# Table of Poisson's ratio and shear modulus for crystals that contain copper

This entry collects Poisson's ratio and shear modulus for 16 crystals that contain copper. None of the values is measured: I calculated all of them in the unnamed plane-wave code with r2SCAN.

| crystal | structure | Poisson's ratio | shear modulus (GPa) |
|---|---|---|---|
| Y2InCu | P4/mmm | 0.2802 | 35 |
| ErYCu2 | Heusler | 0.2839 | 37 |
| Cu2HgSiSe4 | I-42m | 0.3294 | 26 |
| AlCu2 | I4/mmm | 0.3488 | 49 |
| Cu2PtW | P4/mmm | 0.4231 | 35 |
| CuPt8 | I4/mmm | 0.3621 | 79 |
| Ni2CuSn3 | R-3c | 0.3143 | 49 |
| Cu3N | ReO3 type | 0.3563 | 41 |
| Cu2Se | Pn-3m | 0.4953 | 1 |
| AlCu2Ru | P-3m1 | 0.3198 | 73 |
| NiCu | P4/mmm | 0.3428 | 69 |
| CuScO2 | P6_3/mmc | 0.3520 | 49 |
| In4Cu4Te3SeS4 | P1 | 0.3269 | 23 |
| ZnCu2GeTe4 | I-42m | 0.2921 | 26 |
| Ga4Cu2P2SeS3 | C2 | 0.2823 | 42 |
| BaSrCu2Ge6 | Amm2 | 0.2677 | 38 |

Between shear modulus and Poisson's ratio there is no evident link in these data. The shear modulus ranges from 1 GPa for Cu2Se to 79 GPa for CuPt8. The 4 crystals that contain selenium have a mean shear modulus of 23 GPa. The others average 48 GPa.